The table lists lattice parameter c, elastic constant C13, elastic constant C12 and band gap for 6 crystals of space group R3m that contain sulfur. All values were calculated with PBE+D3(BJ) in CP2K.

| crystal | c (Å) | C13 (GPa) | C12 (GPa) | band gap (eV) |
|---|---|---|---|---|
| GaInS2 | 23.7574 | 12 | 26.1 | 0.912 |
| LiAlS2 | 18.8860 | 24 | 40.6 | 1.664 |
| Mg2SeS | 20.1607 | 37 | 38.8 | 2.533 |
| Cd2SeS | 20.8276 | 39 | 43.9 | 0.668 |
| Zn2SeS | 19.1804 | 41 | 48.7 | 1.419 |
| ZnHgS2 | 19.8232 | 47 | 46.2 | 0.385 |

For ZnHgS2 the elastic constant C13 is 47 GPa, the highest value here. For GaInS2 it is 12 GPa, the lowest value. Crystals with a higher elastic constant C12 mostly have a higher elastic constant C13 as well. The tendency does not hold for LiAlS2 and Mg2SeS. Here LiAlS2 has the higher elastic constant C12, 40.6 GPa against 38.8 GPa, but a lower elastic constant C13, 24 GPa against 37 GPa. Of the crystals listed, 3 contain selenium. Their mean elastic constant C13 is 39 GPa, against 28 GPa for the others.